Crystals of space group P-3m1: density of states near the Fermi level and maximum zone-centre phonon frequency without LO shift

The table below lists the density of states near the Fermi level and maximum zone-centre phonon frequency without LO shift of 7 crystals of space group P-3m1, all calculated with PBE in GPAW 26.7.0.

```
crystal	DOS within 0.2 eV of the Fermi level (states/eV per atom)	max. phonon at Γ, no LO shift (cm⁻¹)
NiPdBi2	0.606	185.4
HfGe	0.583	240.9
GePb	0.553	259.4
CaV2As2	0.481	323.9
CuAuSn2	0.345	197.2
Al6CuPt2	0.344	289.6
ScTaS2	0.309	334.6
```

A higher density of states near the Fermi level usually goes together with a lower maximum zone-centre phonon frequency without LO shift in this table. The comparison of GePb with CuAuSn2 runs against this pattern. Although GePb has a higher density of states near the Fermi level (0.553 states/eV per atom versus 0.345 states/eV per atom), its maximum zone-centre phonon frequency without LO shift of 259.4 cm⁻¹ is higher than that of CuAuSn2 (197.2 cm⁻¹). The highest density of states near the Fermi level in the table belongs to NiPdBi2 (0.606 states/eV per atom), while ScTaS2 has the lowest (0.309 states/eV per atom). Although CuAuSn2 and Al6CuPt2 are almost equal in density of states near the Fermi level, at 0.345 states/eV per atom and 0.344 states/eV per atom, their maximum zone-centre phonon frequency without LO shift differs markedly: 197.2 cm⁻¹ against 289.6 cm⁻¹.